For each of 12 crystals that contain lead, the table gives the formation energy, band gap, density and mean nearest-neighbour distance as calculated with r2SCAN in VASP 6.6.1.

| crystal | formation energy (eV/atom) | band gap (eV) | density (g/cm³) | mean nearest-neighbour distance (Å) |
|---|---|---|---|---|
| TiAl2PbO6 (R32) | −2.629 | 0.968 | 6.529 | 1.9159 |
| Cu3Pb (Pmmn) | 0.173 | 0.000 | 10.556 | 2.5581 |
| LiAlPb2O6 (P-31m) | −1.567 | 0.343 | 7.971 | 2.0116 |
| ScNbPb2O6 (P4/mmm) | −2.516 | 1.781 | 7.982 | 2.1448 |
| ScNbPb2O6 (Amm2) | −2.561 | 3.152 | 7.688 | 2.0331 |
| Pb9C (I-4) | 0.358 | 0.000 | 9.892 | 2.7361 |
| CaPbP2 (I-42d) | −0.377 | 1.029 | 4.386 | 2.6636 |
| PbSe2 (rutile) | 0.031 | 0.000 | 6.515 | 2.7921 |
| PbO2 (Pa-3) | −0.967 | 0.000 | 10.217 | 2.1956 |
| Ba3Pb2O7 (I4/mmm) | −2.153 | 0.590 | 7.611 | 2.3031 |
| Si5GePbC5 (Cm) | 0.342 | 0.000 | 5.099 | 1.9609 |
| Cu2HgPbSeS3 (Cm) | −0.288 | 0.000 | 6.404 | 2.3818 |

Extremes of formation energy: maximum 0.358 eV/atom (Pb9C), minimum −2.629 eV/atom (TiAl2PbO6). A higher formation energy mostly goes with a smaller band gap in these crystals. Counter to this, ScNbPb2O6 (P4/mmm) combines a higher formation energy than TiAl2PbO6 (−2.516 eV/atom against −2.629 eV/atom) with a larger band gap (1.781 eV against 0.968 eV). Averaged over the 6 crystals that contain oxygen, the formation energy is −2.066 eV/atom. The average over the others is 0.040 eV/atom.